# Calculated density of states near the Fermi level and degree of spin polarisation near the Fermi level for crystals that contain silicon

For 8 crystals that contain silicon I computed the density of states near the Fermi level and degree of spin polarisation near the Fermi level using LDA as implemented in VASP. The values are collected below. The geometries come from an earlier relaxation with PBEsol.

| crystal | DOS within 0.2 eV of the Fermi level (states/eV per atom) | degree of spin polarisation (%) |
|---|---|---|
| Mn3Si (Fm-3m) | 1.2 | 51.8 |
| Co5PtSi3 (Amm2) | 1.1 | 43.7 |
| Fe3Si (Fm-3m) | 1.0 | 28.8 |
| CoSi (CsCl type) | 1.0 | 36.2 |
| MnCrSi2 (Pmn2_1) | 0.8 | 57.2 |
| Cr3Si4As2 (C222) | 0.7 | 30.3 |
| CoNiW2Si2 (R-3m) | 0.6 | 3.5 |
| MnCdCoSi (P4mm) | 0.4 | 2.2 |

The highest density of states near the Fermi level here belongs to Mn3Si, at 1.2 states/eV per atom. At the other end is MnCdCoSi, with 0.4 states/eV per atom. Where the degree of spin polarisation near the Fermi level is higher, the density of states near the Fermi level tends to be higher too, with some exceptions. An exception I find is MnCrSi2, whose degree of spin polarisation near the Fermi level (57.2 %) is higher than that of Co5PtSi3 (43.7 %) while its density of states near the Fermi level (0.8 states/eV per atom) is lower than that of Co5PtSi3 (1.1 states/eV per atom).